**Table of substitution energy and distance to the site's neighbours for chlorine-doped crystals**

For 10 chlorine-doped crystals, the substitution energy and distance to the site's neighbours given here were calculated with PBEsol, using GPAW.

```
crystal     crystal structure                             defect  substitution energy (eV)  mean distance to neighbours (Å)
ScAl2InO6               P-3m1         Cl-doped, cell of 40 atoms                       5.3                           2.2427
GeBi2Te2S2                  –  Cl-doped, sheet, cell of 28 atoms                       0.1                           3.0665
Ga7Te10                   R32         Cl-doped, cell of 34 atoms                      −0.4                           2.8547
MoP                   WC type         Cl-doped, cell of 36 atoms                       2.9                           2.4713
ZnCd5SeS5                  P2         Cl-doped, cell of 24 atoms                       0.6                           2.7273
PbSnS2                   Pmmm         Cl-doped, cell of 24 atoms                      −0.1                           3.0383
Zn3SeS2                  P3m1         Cl-doped, cell of 24 atoms                       1.2                           2.5362
YS                  rock salt         Cl-doped, cell of 32 atoms                       1.5                           2.8394
ZnCdSeS                  P3m1         Cl-doped, cell of 36 atoms                       0.3                           2.6578
Zn2CdTeS2                P3m1         Cl-doped, cell of 36 atoms                       0.9                           2.7195
```

As a rule, though with some exceptions, the crystals with the higher substitution energies have the smaller distances to the site's neighbours. Not every pair follows the pattern. For Cl-doped YS and Cl-doped ZnCdSeS, the substitution energies are 1.5 eV and 0.3 eV, so Cl-doped YS has the higher substitution energy, yet the distances to the site's neighbours are 2.8394 Å and 2.6578 Å, and the distance to the site's neighbours of Cl-doped YS is the larger one. The distance to the site's neighbours is largest for Cl-doped GeBi2Te2S2 and smallest for Cl-doped ScAl2InO6, with values of 3.0665 Å and 2.2427 Å.